### The band gaps of crystals of three elements, as calculated

For 10 crystals of three elements, I calculated the band gaps with PBEsol in GPAW, and the results are in the table below. Before these calculations, I relaxed the structures with r2SCAN. Unlike the other columns, the mean atomic mass is simply worked out from the formula.

\begin{tabular}{lrrr}
\hline
crystal & structure & band gap (eV) & mean atomic mass (u) \\
\hline
TaNb3P4 & C2 & 0.000 & 73 \\
VW3Si8 & Immm & 0.000 & 69 \\
HfGa2Ag & P4/mmm & 0.000 & 106 \\
HgHF & P4/nmm & 0.000 & 74 \\
Al2PN & Pmc2\_1 & 0.501 & 25 \\
CuSbS2 & Pnma & 0.627 & 62 \\
Ag3AsS3 & R3c & 0.993 & 71 \\
MgZnO2 & P3m1 & 1.666 & 30 \\
Ca2MgSe3 & Cc & 2.791 & 57 \\
NbInO4 & P2/c & 3.024 & 45 \\
\hline
\end{tabular}

Broadly speaking, a crystal with a higher mean atomic mass has a smaller band gap, but the pattern is not strict. Against this, Ca2MgSe3 has a higher mean atomic mass than Al2PN (57 u against 25 u), while its band gap is larger: 2.791 eV against 0.501 eV.